The entries in the table are the change in volume per atom and distance to the site's neighbours of 9 point defects in crystals that contain selenium, computed with PBE+D3(BJ) in VASP.

```
crystal     crystal structure                      defect  change in volume (%)  mean distance to neighbours (Å)
Sb2Se3                   R-3m   I-doped, cell of 35 atoms                 2.220                             3.20
NbSe2                   P-6m2   I-doped, cell of 36 atoms                 1.408                             2.81
In6Te3Se2S               P3m1                    5.56% Cd                -0.697                             2.79
ZnPbSeS                  P3m1  Bi-doped, cell of 32 atoms                 0.163                             2.79
GeSn4Se5S5               P3m1                    6.67% Cl                 0.777                             2.78
TiSn2Se6                P-3m1   P-doped, cell of 36 atoms                -2.174                             2.58
NbWSe2S2                 P3m1                    12.5% Cl                -0.461                             2.54
Pt3Te2Se4                P3m1  As-doped, cell of 36 atoms                -1.048                             2.52
GaIn3Se2S2               P3m1                    16.7% Ge                -0.924                             2.43
```

If the crystals are compared in pairs, the one with the larger distance to the site's neighbours mostly has the larger change in volume per atom too. An exception is found in P-doped TiSn2Se6 and GaIn3Se2S2 with 16.7% Ge, where the crystal with the larger distance to the site's neighbours, P-doped TiSn2Se6 (2.58 Å against 2.43 Å), has the smaller change in volume per atom, -2.174 % against -0.924 %. I-doped NbSe2 and In6Te3Se2S with 5.56% Cd have nearly the same distance to the site's neighbours (2.81 Å and 2.79 Å), but clearly different values of change in volume per atom, 1.408 % and -0.697 %.